The table summarizes the volume per atom and formation energy computed for 10 crystals of space group P4mm, using the LDA method as implemented in VASP.

```
crystal     volume per atom (Å³)  formation energy (eV/atom)
Ba2TiSnO6                   13.1                       -3.07
CaSnO3                      12.9                       -2.50
Th2AsIO2                    20.3                       -2.82
YBiCl2O2                    16.7                       -2.53
NaNbBi2O6                   14.4                       -2.00
Na2Ag2TeSe                  21.9                       -0.55
WMoSi2Ge2                   13.9                       -0.30
CoNiSiGe                    11.6                       -0.40
CrWO6                       12.7                       -2.10
PdRu2Si3                    13.1                       -0.51
```

The volumes per atom are not ordered in any evident manner by the formation energies.